# Degree of spin polarisation near the Fermi level, density of states near the Fermi level and net spin moment per atom of crystals that contain iron, calculated values

This brief covers 7 crystals that contain iron. Their degree of spin polarisation near the Fermi level, density of states near the Fermi level and net spin moment per atom, as listed in the table, were calculated with LDA in GPAW. The geometries were not optimised in these runs but taken from relaxations performed with PBE.

```json
[
  {"crystal": "FeCoNi (I4mm)", "degree of spin polarisation (%)": 66.87, "DOS within 0.2 eV of the Fermi level (states/eV per atom)": 1.2, "net moment per atom (μB)": 1.597},
  {"crystal": "Fe3RhN (Pm-3m)", "degree of spin polarisation (%)": 18.61, "DOS within 0.2 eV of the Fermi level (states/eV per atom)": 1.2, "net moment per atom (μB)": 1.609},
  {"crystal": "Fe3Co (Cmmm)", "degree of spin polarisation (%)": 9.93, "DOS within 0.2 eV of the Fermi level (states/eV per atom)": 0.9, "net moment per atom (μB)": 2.225},
  {"crystal": "Fe2O3 (R-3c)", "degree of spin polarisation (%)": 93.94, "DOS within 0.2 eV of the Fermi level (states/eV per atom)": 0.9, "net moment per atom (μB)": 0.400},
  {"crystal": "FeGe (P6/mmm)", "degree of spin polarisation (%)": 58.85, "DOS within 0.2 eV of the Fermi level (states/eV per atom)": 0.9, "net moment per atom (μB)": 0.630},
  {"crystal": "FeNi3 (Cu3Au type)", "degree of spin polarisation (%)": 59.36, "DOS within 0.2 eV of the Fermi level (states/eV per atom)": 0.8, "net moment per atom (μB)": 1.168},
  {"crystal": "FeAu3 (C2/m)", "degree of spin polarisation (%)": 65.43, "DOS within 0.2 eV of the Fermi level (states/eV per atom)": 0.8, "net moment per atom (μB)": 0.773}
]
```

As a rule, though not without exception, the crystals with a higher degree of spin polarisation near the Fermi level show a smaller net spin moment per atom. The tendency does not hold for FeCoNi compared with FeGe. Although the degree of spin polarisation near the Fermi level of FeCoNi is higher, 66.87 % as opposed to 58.85 %, its net spin moment per atom of 1.597 μB is larger than the 0.630 μB of FeGe. The degree of spin polarisation near the Fermi level ranges from 9.93 % for Fe3Co to 93.94 % for Fe2O3.